Every value in the table below is a calculated one: SIESTA 5.4.2 was used with revPBE to obtain the density of states near the Fermi level and lattice parameter a of 11 crystals of the Cu3Au type.

```json
[
  {"crystal": "Ni3Pt", "DOS within 0.2 eV of the Fermi level (states/eV per atom)": 1.6, "a (Å)": 3.6843},
  {"crystal": "Sr3Ca", "DOS within 0.2 eV of the Fermi level (states/eV per atom)": 1.1, "a (Å)": 5.7948},
  {"crystal": "FePt3", "DOS within 0.2 eV of the Fermi level (states/eV per atom)": 1.0, "a (Å)": 3.9331},
  {"crystal": "MgPd3", "DOS within 0.2 eV of the Fermi level (states/eV per atom)": 1.0, "a (Å)": 4.0023},
  {"crystal": "MnNi3", "DOS within 0.2 eV of the Fermi level (states/eV per atom)": 0.9, "a (Å)": 3.5969},
  {"crystal": "FePd3", "DOS within 0.2 eV of the Fermi level (states/eV per atom)": 0.8, "a (Å)": 3.9122},
  {"crystal": "HfIr3", "DOS within 0.2 eV of the Fermi level (states/eV per atom)": 0.7, "a (Å)": 3.9815},
  {"crystal": "FeNi3", "DOS within 0.2 eV of the Fermi level (states/eV per atom)": 0.7, "a (Å)": 3.5699},
  {"crystal": "NbRh3", "DOS within 0.2 eV of the Fermi level (states/eV per atom)": 0.6, "a (Å)": 3.9108},
  {"crystal": "CuW3", "DOS within 0.2 eV of the Fermi level (states/eV per atom)": 0.5, "a (Å)": 3.9455},
  {"crystal": "Cu3Pt", "DOS within 0.2 eV of the Fermi level (states/eV per atom)": 0.4, "a (Å)": 3.7557}
]
```

The lattice parameter a ranges from 3.5699 Å for FeNi3 up to 5.7948 Å for Sr3Ca. We looked for a connection between density of states near the Fermi level and lattice parameter a in these data but found none that is clear. For FeNi3 3.5699 Å, FePd3 3.9122 Å, FePt3 3.9331 Å, where one element is replaced by the next one down the same group, the lattice parameter a goes up at each step. Taking the mean lattice parameter a of the 3 crystals that contain nickel gives 3.6170 Å, and the same mean for all the others gives 4.1545 Å.